Calculated values of the longitudinal speed of sound, Debye temperature and volume per atom follow for 7 crystals of space group P4/mmm. The method is LDA, and the program is VASP.

```
crystal,longitudinal speed of sound (km/s),elastic Debye temperature (K),volume per atom (Å³)
TlAg,2.5,72.21,20.759
IrRu,6.3,517.30,13.524
Hf2CN,6.5,575.29,11.558
K2TaNbSe6,4.7,275.23,25.189
BaCaHf2O6,6.4,491.28,13.551
Ba2SeS,4.1,237.04,32.556
HfNbN2,6.9,565.35,10.732
```

Highest value of volume per atom: Ba2SeS, 32.556 Å³. Lowest value: HfNbN2, 10.732 Å³. Crystals with a larger volume per atom mostly have a lower longitudinal speed of sound. K2TaNbSe6 and TlAg run against this tendency. K2TaNbSe6 has the larger volume per atom, 25.189 Å³ against 20.759 Å³, but its longitudinal speed of sound, 4.7 km/s, is higher than the 2.5 km/s of TlAg.